## Ionisation energy, minimum direct gap and electron affinity of films with (11-20) faces

The following table collects calculated ionisation energy, minimum direct gap and electron affinity for 12 films with (11-20) faces. We obtain them with PBE+D3(BJ) in Quantum ESPRESSO. We use crystal structures that PBE relaxed beforehand.

| crystal | crystal structure | film | ionisation energy (eV) | minimum direct gap (eV) | electron affinity (eV) |
|---|---|---|---|---|---|
| LiCl(11-20) | wurtzite | 5.9 Å | 7.4 | 5.8 | 1.7 |
| Na3BrCl2(11-20) | P-6m2 | 6.0 Å | 6.2 | 4.0 | 2.2 |
| Zn2TeSe(11-20) | P3m1 | 4.2 Å | 5.8 | 2.7 | 3.1 |
| Mg2Zn8Te5S5(11-20) | – | 8 Å, Te at the surface | 5.6 | 2.3 | 3.3 |
| Al4AsP3(11-20) | R3m | 3.9 Å | 5.9 | 2.3 | 3.7 |
| MgZnO2(11-20) | P3m1 | 8.2 Å | 5.8 | 2.1 | 3.7 |
| CdTe(11-20) | wurtzite | 9.3 Å | 5.4 | 1.6 | 3.9 |
| MgSiN2(11-20) | R3m | 7.7 Å | 4.8 | 1.5 | 3.3 |
| Ga2SbAs(11-20) | R3m | 8.5 Å | 4.7 | 0.8 | 4.0 |
| CsLaNF(11-20) | R3m | 7.7 Å | 2.0 | 0.7 | 1.2 |
| Ga2In2SbAsN2(11-20) | – | 8 Å, Sb at the surface | 4.8 | 0.4 | 4.4 |
| CsRbO(11-20) | – | 8 Å, Rb at the surface | 1.8 | 0.4 | 1.5 |

The ionisation energy ranges from 1.8 eV for CsRbO(11-20) to 7.4 eV for LiCl(11-20). The minimum direct gap and the ionisation energy tend to rise together: a larger minimum direct gap usually comes with a higher ionisation energy. The tendency does not hold for Zn2TeSe(11-20) and Al4AsP3(11-20). Although Zn2TeSe(11-20) has a larger minimum direct gap (2.7 eV against 2.3 eV), its ionisation energy is lower than that of Al4AsP3(11-20) (5.8 eV against 5.9 eV).